For 10 point defects in crystals that contain nickel, the distance to the site's neighbours and change in volume per atom were calculated with EAM using LAMMPS, and the results are given below.

```
crystal    crystal structure                      defect  mean distance to neighbours (Å)  change in volume (%)
Ni                       fcc  Cu-doped, cell of 27 atoms                             2.50                  0.29
FeNi                    Fmmm                    12.5% Cu                             2.54                  0.75
Fe3Ni                  Fm-3m  Ag-doped, cell of 32 atoms                             2.55                  1.58
Co3Ni4Pt              P4/mmm                    12.5% Cu                             2.56                  0.32
CoNiPt                  P3m1  Cu-doped, cell of 27 atoms                             2.58                 -1.41
Fe4Ni7Pt5              P-4m2                      10% Ag                             2.59                  1.21
FeNi5Pt2              P4/mmm                       5% Pd                             2.60                  1.40
Fe2Ni3Pt3               Pmm2                    8.33% Pd                             2.62                  0.30
NiPd                   P-3m1                    16.7% Cu                             2.63                 -1.87
Ti3Ni4                   R-3  Cu-doped, cell of 28 atoms                             2.74                  0.30
```

The change in volume per atom does not follow the distance to the site's neighbours in any clear way here. The largest change in volume per atom in the table belongs to Ag-doped Fe3Ni (1.58 %), the smallest to NiPd with 16.7% Cu (-1.87 %).